In this section I turn to 17 crystals of three elements. Their density, mean nearest-neighbour distance and formation energy, as listed below, come from calculations with PBEsol that I carried out in the unnamed plane-wave code. The mean atomic mass in the table is not a result of the calculations. It follows directly from the chemical formula.

| crystal | structure | density (g/cm³) | mean nearest-neighbour distance (Å) | formation energy (eV/atom) | mean atomic mass (u) |
|---|---|---|---|---|---|
| LiMg14Ti | Amm2 | 1.9 | 3.0598 | 0.055 | 24.7 |
| Li2SiPb | P6_3/mmc | 4.8 | 2.7957 | 0.080 | 62.3 |
| ScNbRu2 | Heusler | 9.1 | 2.7238 | -0.516 | 85.0 |
| SrZn3Ga | I4mm | 6.0 | 2.6940 | -0.292 | 70.7 |
| Ti2AlRu | Heusler | 6.2 | 2.6836 | -0.435 | 55.9 |
| Ga3InSb4 | P3m1 | 5.6 | 2.6718 | -0.081 | 101.4 |
| LaTiGa4 | P6/mmm | 6.9 | 2.6679 | -0.496 | 77.6 |
| NaZnGa8 | C2/m | 5.6 | 2.6167 | -0.022 | 64.6 |
| LiPd2Ge | Heusler | 9.0 | 2.5928 | -0.624 | 73.1 |
| LiGaGe | P6_3mc | 4.9 | 2.5910 | -0.294 | 49.8 |
| HoRu2Ge2 | I4/mmm | 9.8 | 2.5771 | -0.632 | 102.5 |
| TiReSi | P-62m | 10.3 | 2.4941 | -0.780 | 87.4 |
| ZrMoC2 | P3m1 | 6.8 | 2.1095 | -0.018 | 52.8 |
| Ba2SiO4 | I4/mmm | 6.4 | 2.0653 | -2.801 | 52.4 |
| Si3GeC2 | P3m1 | 3.9 | 2.0522 | 0.038 | 30.2 |
| NbSb2O6 | Pbca | 5.9 | 2.0123 | -1.788 | 48.0 |
| Ti2BC | P2_1/m | 4.8 | 2.0042 | -0.824 | 29.6 |

I find that mean atomic mass and density tend to rise together: where the mean atomic mass is higher, the density is usually higher as well. Consider Ga3InSb4 and ZrMoC2. The mean atomic mass is 101.4 u for Ga3InSb4 and 52.8 u for ZrMoC2, so Ga3InSb4 has the higher mean atomic mass. Its density, however, is lower: 5.6 g/cm³, as against 6.8 g/cm³.

Although its atoms are heavier, Ga3InSb4 is the less dense of the two because they take up more room, with a volume per atom of 30.03 Å³ against 12.94 Å³ for ZrMoC2. I find another exception in Li2SiPb and NbSb2O6. With a mean atomic mass of 62.3 u, Li2SiPb exceeds NbSb2O6 (48.0 u), but the density of Li2SiPb, 4.8 g/cm³, is lower than the 5.9 g/cm³ found for NbSb2O6. Despite its heavier atoms, Li2SiPb is less dense than NbSb2O6. The reason is the volume per atom, 21.72 Å³ for Li2SiPb and 13.62 Å³ for NbSb2O6. With a mean atomic mass of 101.4 u, Ga3InSb4 is very close to HoRu2Ge2 at 102.5 u. The density, on the other hand, is 5.6 g/cm³ for Ga3InSb4 and 9.8 g/cm³ for HoRu2Ge2. If I take only the 3 crystals that contain ruthenium, the mean density comes to 8.4 g/cm³. The remaining crystals give a mean of 5.9 g/cm³.